With PBE in Quantum ESPRESSO 7.5, the Poisson's ratio, elastic constant C33 and electronic permittivity were calculated for 6 crystals of three elements. The results are listed in the table.

| crystal | Poisson's ratio | C33 (GPa) | electronic relative permittivity |
|---|---|---|---|
| ZrHfO4 (P-4m2) | 0.381 | 262 | 5.20 |
| HfSiC2 (P3m1) | 0.366 | 359 | 11.50 |
| Al3GaS6 (R3) | 0.288 | 169 | 8.05 |
| ScAl5N6 (R3) | 0.272 | 252 | 5.01 |
| RbLiH2 (P4/mmm) | 0.208 | 34 | 3.27 |
| LaIO (P4/nmm) | 0.205 | 4 | 4.23 |

On the whole, the electronic permittivity is higher in crystals whose elastic constant C33 is higher. The trend is not without exceptions. Against this tendency, the electronic permittivity of ZrHfO4 (5.20) is lower than that of Al3GaS6 (8.05), although ZrHfO4 has a higher elastic constant C33 (262 GPa against 169 GPa). At the top of the range in electronic permittivity stands HfSiC2, with 11.50. At the bottom stands RbLiH2, with 3.27.